Calculated density of states near the Fermi level and defect formation energy across point defects in crystals that contain carbon

For 9 point defects in crystals that contain carbon, the density of states near the Fermi level and defect formation energy listed here were calculated with PBEsol, using VASP.

<table>
<tr><th>crystal</th><th>crystal structure</th><th>defect</th><th>DOS within 0.4 eV of the Fermi level (states/eV per atom)</th><th>defect formation energy (eV)</th></tr>
<tr><td>TiMoC</td><td>P3m1</td><td>Ti interstitial, cell of 28 atoms</td><td>0.521</td><td>5.14</td></tr>
<tr><td>Ti5CN4</td><td>C2/m</td><td>C-on-N antisite (site 2 of 2), cell of 30 atoms</td><td>0.344</td><td>1.90</td></tr>
<tr><td>Ti2CN</td><td>Amm2</td><td>N vacancy (site 2 of 3), cell of 23 atoms</td><td>0.300</td><td>3.00</td></tr>
<tr><td>Ta3Nb2C5</td><td>C2/m</td><td>Nb vacancy, cell of 29 atoms</td><td>0.274</td><td>4.37</td></tr>
<tr><td>Ti4AlInC2</td><td>P-6m2</td><td>Al vacancy, −1.5% biaxial strain in the (0001) plane, cell of 31 atoms</td><td>0.507</td><td>3.07</td></tr>
<tr><td>YNi2B2C</td><td>I4/mmm</td><td>B interstitial, cell of 31 atoms</td><td>0.405</td><td>1.42</td></tr>
<tr><td>Hf2CN</td><td>R-3m</td><td>N vacancy, cell of 27 atoms</td><td>0.217</td><td>3.43</td></tr>
<tr><td>TiNbAlC</td><td>P-6m2</td><td>C-on-Al antisite (next to 6 Al and 6 Ti), +0.5% biaxial strain in the (0001) plane, cell of 32 atoms</td><td>0.372</td><td>3.54</td></tr>
<tr><td>Ta2C</td><td>CdI2 type</td><td>B interstitial, cell of 28 atoms</td><td>0.290</td><td>−0.19</td></tr>
</table>

Here the density of states near the Fermi level and the defect formation energy appear to vary independently of each other. Across the table, the defect formation energy is highest for the Ti interstitial in TiMoC (5.14 eV) and lowest for the B interstitial in Ta2C (−0.19 eV). Here the defects carry no charge, and their energies assume exchange of atoms with the pure elements.